For 15 crystals of three elements, the net spin moment per atom, degree of spin polarisation near the Fermi level and Fermi velocity were calculated with revPBE, using FLEUR, and are collected in the table below. The crystal structures were relaxed beforehand with PBEsol.

```
crystal  structure  net moment per atom (μB)  degree of spin polarisation (%)  mean Fermi velocity (×10⁵ m/s)
Fe2NiPt       Pmmm                     1.599                               42                             4.3
MnCuPt        P3m1                     1.245                               35                             4.1
ZrVN2       P4/mmm                     0.299                               43                             4.0
CoCuPt        P3m1                     0.642                               62                             3.8
Co2RhRu       P3m1                     0.765                                8                             3.6
Co2RhIr       P3m1                     0.862                                3                             3.5
Fe2CoPd     P4/mmm                     1.919                               60                             3.5
NiCuPt        P3m1                     0.201                               63                             3.2
FeCoNi2       Pmmm                     1.409                               62                             3.1
Fe2CoPt       Pmmm                     1.819                               57                             3.1
Fe2CoNi      I-4m2                     1.821                               49                             3.0
FeCoPd2       Pmmm                     1.386                               71                             2.9
NiCu2Ru     P4/mmm                     0.398                               47                             2.1
MnGaCo2    Heusler                     1.020                               74                             2.0
LiNiO2        R-3m                     0.250                              100                             1.6
```

As a tendency, a higher Fermi velocity goes with a lower degree of spin polarisation near the Fermi level. A few crystals may depart from it. An exception can be seen in NiCuPt and NiCu2Ru. With a Fermi velocity of 3.2 ×10⁵ m/s against 2.1 ×10⁵ m/s, NiCuPt has the higher Fermi velocity, and still its degree of spin polarisation near the Fermi level is higher: 63 % against 47 % for NiCu2Ru. ZrVN2 and Co2RhIr also go against the tendency. The Fermi velocity of ZrVN2 is higher, 4.0 ×10⁵ m/s compared with 3.5 ×10⁵ m/s, but its degree of spin polarisation near the Fermi level is higher, with 43 % against 3 % for Co2RhIr. If we take only the 5 crystals that contain platinum, the mean Fermi velocity is 3.7 ×10⁵ m/s. The crystals outside this group give a mean of 2.9 ×10⁵ m/s. With 4.3 ×10⁵ m/s, the Fermi velocity of Fe2NiPt is the highest in the table. The Fermi velocity of LiNiO2, 1.6 ×10⁵ m/s, is the lowest.